## Crystals that contain copper: volume per atom, basal-plane product of resistivity and mean free path, formation energy and basal-plane Drude plasma energy

I calculated the volume per atom, basal-plane product of resistivity and mean free path, formation energy and basal-plane Drude plasma energy of 10 crystals that contain copper with r2SCAN, using the unnamed plane-wave code, and collected the results in the following table.

```
crystal,structure,volume per atom (Å³),basal-plane product of resistivity and mean free path (×10⁻¹⁶ Ω m²),formation energy (eV/atom),basal-plane Drude plasma energy (eV)
InNi2Cu,P4/mmm,12.9,20.36,-0.05,3.896
Ti2AlCu,P4/mmm,15.0,10.05,-0.25,3.990
BaCuSn3,I4mm,26.9,17.12,-0.42,5.521
CaCu5,P6/mmm,14.7,12.29,-0.11,5.577
Ta2CuIr,I4/mmm,15.3,8.76,-0.23,5.620
InCuPd2,P-6m2,16.0,10.78,-0.16,5.678
Cu2Ir,CdI2 type,12.7,7.43,0.06,7.062
CuRu3,P-6m2,13.2,5.49,0.12,7.343
Zn2CuPd,P4/mmm,13.2,8.04,-0.33,8.052
InCuAu2,P4/mmm,17.0,9.23,-0.10,8.389
```

Crystals with a larger basal-plane product of resistivity and mean free path tended to have a lower basal-plane Drude plasma energy. The trend was broken by InCuAu2 and Cu2Ir: although the basal-plane product of resistivity and mean free path of InCuAu2 (9.23 ×10⁻¹⁶ Ω m²) was larger than that of Cu2Ir (7.43 ×10⁻¹⁶ Ω m²), its basal-plane Drude plasma energy (8.389 eV) was higher than that of Cu2Ir (7.062 eV). CaCu5 and Ti2AlCu likewise went against the tendency. In our results CaCu5 showed the larger basal-plane product of resistivity and mean free path (12.29 ×10⁻¹⁶ Ω m² versus 10.05 ×10⁻¹⁶ Ω m²) together with a higher basal-plane Drude plasma energy (5.577 eV versus 3.990 eV). The basal-plane product of resistivity and mean free path ranged from 5.49 ×10⁻¹⁶ Ω m² for CuRu3 to 20.36 ×10⁻¹⁶ Ω m² for InNi2Cu.